## Calculated maximum shift of a host atom, defect formation energy and gap between filled and empty levels for point defects in crystals that contain antimony

The maximum shift of a host atom, defect formation energy and gap between filled and empty levels shown for the following 14 point defects in crystals that contain antimony were obtained by calculation, with PBE+D3(BJ) as the method and VASP as the code.

| crystal | crystal structure | defect | max. shift of a host atom (Å) | defect formation energy (eV) | gap between filled and empty levels (eV) |
|---|---|---|---|---|---|
| BiSbTe2S | R3m | Te interstitial, cell of 36 atoms | 3.05 | 2.3 | 0.151 |
| Bi3SbTe6 | R3m | Te vacancy (site 2 of 6), cell of 29 atoms | 0.38 | 2.0 | 0.360 |
| Sb4Te5Se | R-3m | Sb vacancy (next to 3 Se and 3 Te), cell of 29 atoms | 0.15 | 1.9 | 0.000 |
| Sb2S3 | C2/m | Sb vacancy (5-fold site), cell of 29 atoms | 0.89 | 1.8 | 0.000 |
| BiSb3Te6 | R3m | Te vacancy (site 4 of 6), cell of 29 atoms | 0.17 | 1.6 | 0.143 |
| Bi2Sb2Te5S | C2/m | Te vacancy (next to 4 Bi and 2 Sb), cell of 29 atoms | 0.29 | 1.6 | 0.000 |
| Sb6Te8Se | Cm | Te vacancy (site 5 of 8), cell of 29 atoms | 0.38 | 1.5 | 0.112 |
| Sb4Te5S | P1 | Sb interstitial, cell of 31 atoms | 2.67 | 1.5 | 0.000 |
| BiSb5Te6Se3 | Cm | Te-on-Sb antisite (site 2 of 5), cell of 30 atoms | 0.14 | 0.9 | 0.000 |
| Sb2Se3 | Pnma | Se-on-Sb antisite (6-fold site), cell of 40 atoms | 0.37 | 0.8 | 0.000 |
| SbSeBr | Pnma | Br-on-Se antisite, cell of 24 atoms | 0.37 | 0.4 | 0.000 |
| Sb2Te2Se | Cm | Te-on-Se antisite (6-fold site), cell of 30 atoms | 0.12 | 0.4 | 0.124 |
| BiSbTe3 | Cm | Bi-on-Sb antisite (site 3 of 3), cell of 30 atoms | 0.08 | -0.3 | 0.102 |
| BiSb3Te4Se2 | Pm | Bi-on-Sb antisite (site 1 of 3), cell of 30 atoms | 0.10 | -0.3 | 0.069 |

Crystals with a higher defect formation energy tend to have a larger maximum shift of a host atom as well. One exception is the Sb vacancy in Sb4Te5Se. Its defect formation energy of 1.9 eV is higher than the 1.5 eV of the Te vacancy in Sb6Te8Se, but its maximum shift of a host atom, 0.15 Å, is smaller than that of the Te vacancy in Sb6Te8Se, 0.38 Å. The mean defect formation energy is 1.8 eV among the 4 crystals that contain sulfur and 0.9 eV among those that do not. Defect energies are given for neutral defects, with atoms exchanged with the pure elements.